Calculated minimum direct gaps for crystals that contain tin

This page collects the calculated minimum direct gaps of 11 crystals that contain tin, obtained with HSE06@PBE in GPAW. Structures come from an earlier relaxation with r2SCAN. Mean atomic mass is fixed by the formula and is not a result of the calculations.

```
crystal      structure  mean atomic mass (u)  minimum direct gap (eV)
Ba3Sn2        P4_32_12                 129.9                      1.0
ZrHfSn2S8         C2/m                  63.6                      1.2
GeSn5N8          F-43m                  55.6                      1.5
Mg2Cd3Sn3O8         C2                  54.4                      1.8
Mg2ZrSnO6        Fm-3m                  35.5                      2.4
Zn2SnO4           Pbam                  44.8                      3.1
Ba4SrSn5O15     P4/mmm                  58.8                      3.1
KYSn2O6          Fm-3m                  46.1                      3.5
Ag2WSnO6           R-3                  61.4                      3.8
SnSiO4          I4_1md                  35.1                      4.4
SiGeSnO6            P2                  35.0                      4.8
```

A larger minimum direct gap tends to go with a lower mean atomic mass. One exception is Ag2WSnO6 compared with Mg2ZrSnO6: a larger minimum direct gap (3.8 eV against 2.4 eV), but a higher mean atomic mass (61.4 u against 35.5 u). The minimum direct gap ranges from 1.0 eV for Ba3Sn2 to 4.8 eV for SiGeSnO6.